**A comparison of crystals of space group R-3m by volume per atom, net spin moment per atom and density**

I used the unnamed code with PBEsol to calculate the volume per atom, net spin moment per atom and density for 6 crystals of space group R-3m. The table gives the values I obtained.

```
crystal,volume per atom (Å³),net moment per atom (μB),density (g/cm³)
KGdTe2,34.864,1.8,5.377
KDyTe2,34.414,1.2,5.510
NdSiO,18.151,0.0,5.743
GdSiO,17.348,0.0,6.424
AmRbO2F2,17.035,0.7,6.474
NiO,8.740,0.0,7.096
```

The volume per atom ranges from 8.740 Å³ for NiO to 34.864 Å³ for KGdTe2. The order of the crystals by density is the exact opposite of their order by volume per atom, for every crystal in the table.